For each of 16 crystals that contain cobalt, the table gives the mean nearest-neighbour distance and density, computed with PBEsol using the GPAW code.

```
crystal      structure  mean nearest-neighbour distance (Å)  density (g/cm³)
Mn3Fe4Co          C2/m                                2.413            8.499
FeCoAs2         Pmn2_1                                2.293            8.516
FeCo              Amm2                                2.416            8.641
TiAl2CoNi2        Amm2                                2.464            6.348
LaGa5Co         P4/mmm                                2.640            7.160
CoPtSi4       I4_1/amd                                2.348            7.155
CoAsS            P2_13                                2.269            6.603
HfCoNiSi2         C2/m                                2.355            8.873
FeCoNi2           Pmm2                                2.456            9.037
Al4CoIr         P4/mmm                                2.475            6.282
CoRu5            P-6m2                                2.577           12.113
Mn2CdCo          F-43m                                2.595            8.676
Co2Cu2Ag          C2/m                                2.502            9.617
Co2Pt2Si3Ge         Pm                                2.305           10.244
AlCoNiRu         F-43m                                2.492            8.563
Al2Co3Rh3        P-6m2                                2.569            8.912
```

No crystal in the table has a density above that of CoRu5, which comes to 12.113 g/cm³, and none falls below that of Al4CoIr, at 6.282 g/cm³. Knowing the mean nearest-neighbour distance of a crystal in this table tells one little about its density. The mean nearest-neighbour distance of TiAl2CoNi2 (2.464 Å) is close to that of FeCoNi2 (2.456 Å), but the density is not: 6.348 g/cm³ for TiAl2CoNi2, 9.037 g/cm³ for FeCoNi2.